### Crystals that contain lead: density, formation energy and mean nearest-neighbour distance

For 15 crystals that contain lead, the table gives density, formation energy and mean nearest-neighbour distance as calculated with PBE in GPAW 26.7.0. Unlike the other columns, the mean atomic mass comes from the formula alone.

\begin{tabular}{lrrrrr}
\hline
crystal & structure & density (g/cm³) & mean atomic mass (u) & formation energy (eV/atom) & mean nearest-neighbour distance (Å) \\
\hline
Ge3Sn7Pb2 & P3m1 & 5.90 & 121.9 & 0.086 & 2.76 \\
HgPb2S3 & Immm & 7.79 & 118.5 & -0.357 & 2.84 \\
GePb3O8 & Immm & 8.51 & 68.5 & -0.967 & 2.03 \\
Pt3SnPbTeS & R3m & 10.79 & 153.0 & -0.297 & 2.51 \\
TaPb2BiO6 & P4/mmm & 9.54 & 90.0 & -1.467 & 2.24 \\
MgPbSe2 & R-3m & 6.38 & 97.4 & -0.862 & 2.87 \\
ZnPbSeS & P6\_3mc & 6.02 & 95.9 & -0.539 & 2.55 \\
SnPbC2 & P3m1 & 8.27 & 87.5 & 1.076 & 2.23 \\
Pb2SbI & P3m1 & 6.56 & 165.8 & -0.277 & 3.19 \\
ZnPb2Se3 & P-3m1 & 7.61 & 119.4 & -0.468 & 2.91 \\
SiGePbO6 & P2 & 4.08 & 44.9 & -1.537 & 1.73 \\
Si5Ge6Pb & P3m1 & 4.58 & 65.3 & 0.118 & 2.45 \\
Nb2Ge3Pb4C3 & P3m1 & 7.80 & 105.7 & 0.647 & 2.46 \\
HgPbSeS & P3m1 & 6.42 & 129.7 & -0.297 & 2.73 \\
Ba2SnPbO6 & P4/mmm & 7.49 & 69.7 & -1.908 & 2.28 \\
\hline
\end{tabular}

Crystals with a higher mean atomic mass mostly have a larger mean nearest-neighbour distance as well. One exception is Pt3SnPbTeS. Its mean atomic mass is higher than that of MgPbSe2, 153.0 u against 97.4 u, but its mean nearest-neighbour distance is smaller, 2.51 Å against 2.87 Å. The mean nearest-neighbour distance is largest for Pb2SbI and smallest for SiGePbO6, at 3.19 Å and 1.73 Å.